Outward shift of the neighbours, maximum shift of a host atom and defect formation energy for a set of point defects in crystals that contain aluminium

The following table gathers calculated outward shift of the neighbours, maximum shift of a host atom and defect formation energy for 16 point defects in crystals that contain aluminium. The calculations were performed in VASP at the PBE level.

| crystal | crystal structure | defect | mean outward shift of neighbours (Å) | max. shift of a host atom (Å) | defect formation energy (eV) |
|---|---|---|---|---|---|
| AlIn3O6 | R3 | In vacancy (site 2 of 3), cell of 39 atoms | 0.2 | 0.383 | 7.4 |
| Al2GaN3 | Cm | Ga vacancy (site 2 of 2), cell of 35 atoms | 0.2 | 0.190 | 7.0 |
| ZrHfAl4C5 | R3m | Al vacancy (site 4 of 4), cell of 32 atoms | 0.1 | 0.147 | 5.6 |
| Ti4AlCdC2 | P-6m2 | C-on-Al antisite, cell of 32 atoms | 0.0 | 0.141 | 3.4 |
| AlIn3P4 | P-43m | Al-on-P antisite, cell of 32 atoms | 0.1 | 0.211 | 3.1 |
| AlGaPN | P3m1 | N vacancy (next to 1 Al and 3 Ga), cell of 35 atoms | 0.1 | 0.122 | 3.0 |
| Zr2AlN | P6_3/mmc | Al vacancy, cell of 31 atoms | 0.0 | 0.074 | 3.0 |
| AlGa4Sb3As2 | R3m | As vacancy (next to 4 Ga), cell of 29 atoms | -0.2 | 0.986 | 2.6 |
| NbAl10W | P312 | Al vacancy (site 3 of 5), cell of 35 atoms | 0.0 | 0.131 | 2.0 |
| Ti4Al7Pt | Pmmm | Ti vacancy (next to 10 Al and 2 Ti), cell of 23 atoms | 0.0 | 0.138 | 2.0 |
| Sc2AlGaN4 | P4/mmm | Al-on-Sc antisite, cell of 32 atoms | -0.1 | 0.144 | 1.2 |
| Al3Cu | P4/mmm | Al-on-Cu antisite, cell of 32 atoms | 0.0 | 0.101 | 0.7 |
| Ta2Al5Ag | P4/mmm | Ta-on-Al antisite (next to 8 Al and 4 Ta), cell of 32 atoms | 0.0 | 0.073 | 0.2 |
| Al3CuAg2 | P3m1 | Cu-on-Al antisite (next to 3 Ag and 9 Al), cell of 24 atoms | 0.0 | 0.043 | 0.1 |
| AlIn2As2P | Cm | P-on-As antisite (next to 2 Al and 2 In), cell of 36 atoms | -0.1 | 0.074 | -0.1 |
| AlCu | R-3m | Al-on-Cu antisite, cell of 36 atoms | 0.0 | 0.070 | -0.4 |

Taken as a whole, the table shows the maximum shift of a host atom increasing with the defect formation energy, albeit not in every case. Compare the Al vacancy in Zr2AlN with the Al-on-Sc antisite in Sc2AlGaN4: the defect formation energy is higher for the Al vacancy in Zr2AlN (3.0 eV, against 1.2 eV), whereas the maximum shift of a host atom is smaller (0.074 Å, against 0.144 Å). The defects are neutral, and their energies refer to atoms exchanged with the pure elements.